Fermi velocity and density of states near the Fermi level of crystals that contain strontium

Below are the Fermi velocity and density of states near the Fermi level of 12 crystals that contain strontium. All values come from PBEsol calculations run in VASP 6.6.1.

| crystal | structure | mean Fermi velocity (×10⁵ m/s) | DOS within 0.2 eV of the Fermi level (states/eV per atom) |
|---|---|---|---|
| SrAgO2 | P4/mmm | 8.241 | 0.16 |
| SrCaHg2 | Heusler | 6.676 | 0.60 |
| SrAlSn | P-6m2 | 6.544 | 0.38 |
| SrHfSb2 | R-3m | 6.305 | 0.23 |
| SrAlSi | P-6m2 | 5.801 | 0.41 |
| SrZrBi2 | R-3m | 5.710 | 0.27 |
| Sr2N | R-3m | 4.587 | 0.33 |
| SrSnI2 | P-3m1 | 3.721 | 0.73 |
| SrHg | Cmcm | 3.530 | 0.94 |
| SrPBr | I4mm | 2.650 | 0.18 |
| SrPI | I4mm | 2.586 | 0.21 |
| SrTiN2 | P-6m2 | 2.465 | 0.24 |

SrHg has the highest density of states near the Fermi level, 0.94 states/eV per atom, while SrAgO2 has the lowest, 0.16 states/eV per atom. Within this table, the Fermi velocity does not follow the density of states near the Fermi level in any clear way.